**Electron affinity and minimum direct gap of sheets that contain antimony, calculated values**

I computed the electron affinity and minimum direct gap for 13 sheets that contain antimony with PBEsol, using the unnamed plane-wave code, and collect the results in the following table.

<table>
<tr><th>crystal</th><th>electron affinity (eV)</th><th>minimum direct gap (eV)</th></tr>
<tr><td>Ge3BiSb5Te12</td><td>4.1</td><td>0.9</td></tr>
<tr><td>Y2Sb4Te9</td><td>4.2</td><td>1.0</td></tr>
<tr><td>Sc2Sb4Te9</td><td>4.2</td><td>0.8</td></tr>
<tr><td>Sb2Te3</td><td>4.3</td><td>0.9</td></tr>
<tr><td>Sn3BiSb5Te12</td><td>4.3</td><td>0.8</td></tr>
<tr><td>Bi2Sb4Te9</td><td>4.3</td><td>1.0</td></tr>
<tr><td>Pb3BiSb5Te12</td><td>4.4</td><td>1.0</td></tr>
<tr><td>Bi3SbTe6</td><td>4.4</td><td>1.1</td></tr>
<tr><td>Ga2Sb4Te9</td><td>4.5</td><td>0.3</td></tr>
<tr><td>Bi2Sb2Te2SeS3</td><td>4.8</td><td>1.3</td></tr>
<tr><td>In2SbAsTe3Se3</td><td>5.0</td><td>0.7</td></tr>
<tr><td>Bi5SbSe9</td><td>5.1</td><td>0.9</td></tr>
<tr><td>RhSbS4</td><td>5.5</td><td>0.5</td></tr>
</table>

- I find the largest minimum direct gap for Bi2Sb2Te2SeS3 (1.3 eV) and the smallest for Ga2Sb4Te9 (0.3 eV).
- Sorting the crystals by minimum direct gap does not bring their electron affinity into any recognisable order.
- Split into two groups, the table gives a mean minimum direct gap of 1.0 eV for the 7 crystals that contain bismuth and 0.7 eV for all others.